# Table of elemental crystals with Fermi velocity and volume per atom

Below are 15 elemental crystals. The columns give their Fermi velocity and volume per atom. These values come from rSCAN calculations in GPAW.

```
crystal	structure	mean Fermi velocity (×10⁵ m/s)	volume per atom (Å³)
La	bcc	3.0	38.4
La	hcp	3.5	38.0
Y	hcp	2.7	33.4
Tl	hcp	11.3	29.9
In	Pm-3m	13.8	28.0
Sb	hcp	11.3	27.2
In	fcc	15.1	26.2
Li	hcp	8.3	21.2
Ta	hcp	5.1	18.5
Ag	fcc	14.7	17.3
W	fcc	4.7	16.2
Si	I4_1/amd	13.2	15.2
Pd	fcc	2.9	15.0
Ru	hcp	6.6	13.5
Co	fcc	5.2	10.8
```

No clear link between the Fermi velocity and the volume per atom appears in this table.